We calculated the density of states near the Fermi level and Fermi velocity of 20 crystals of two elements with WC. The calculations used Quantum ESPRESSO. The table gives the results. We used structures relaxed with r2SCAN. The column for mean atomic mass is derived from the formula rather than calculated.

\begin{tabular}{lrrrr}
\hline
crystal & structure & DOS within 0.2 eV of the Fermi level (states/eV per atom) & mean Fermi velocity (×10⁵ m/s) & mean atomic mass (u) \\
\hline
CdAg & CsCl type & 0.25 & 15.588 & 110.1 \\
Al2In & CdI2 type & 0.43 & 12.997 & 56.3 \\
Cu3Ag & C2/m & 0.30 & 10.046 & 74.6 \\
NbW2 & CdI2 type & 0.45 & 7.913 & 153.5 \\
LaC2 & I4/mmm & 0.34 & 7.368 & 54.3 \\
AuPt & WC type & 0.52 & 7.181 & 196.0 \\
NiSi & Pmmn & 0.27 & 5.865 & 43.4 \\
MoB & Cmcm & 0.46 & 5.748 & 53.4 \\
SrCd & CsCl type & 0.72 & 5.706 & 100.0 \\
NbS & WC type & 0.62 & 5.643 & 62.5 \\
CdTe & rock salt & 0.49 & 5.625 & 120.0 \\
NiB & Cmcm & 0.29 & 4.722 & 34.8 \\
MgZr & R-3m & 0.61 & 4.254 & 57.8 \\
ZrS & NiAs type & 0.41 & 3.720 & 61.6 \\
Pt3Rh & Cu3Au type & 1.81 & 3.458 & 172.0 \\
ScTe & NiAs type & 0.80 & 3.405 & 86.3 \\
KN2 & I4/mmm & 0.64 & 3.304 & 22.4 \\
VN & wurtzite & 0.48 & 2.377 & 32.5 \\
Mn2Al & I4/mmm & 0.94 & 2.128 & 45.6 \\
KO2 & I4/mmm & 1.62 & 1.260 & 23.7 \\
\hline
\end{tabular}

In most cases, a higher density of states near the Fermi level goes with a lower Fermi velocity. Compare AuPt with NiB. The density of states near the Fermi level of AuPt is higher, at 0.52 states/eV per atom against 0.29 states/eV per atom. But its Fermi velocity is higher, at 7.181 ×10⁵ m/s against 4.722 ×10⁵ m/s. The density of states near the Fermi level is highest for Pt3Rh, at 1.81 states/eV per atom, and lowest for CdAg, at 0.25 states/eV per atom.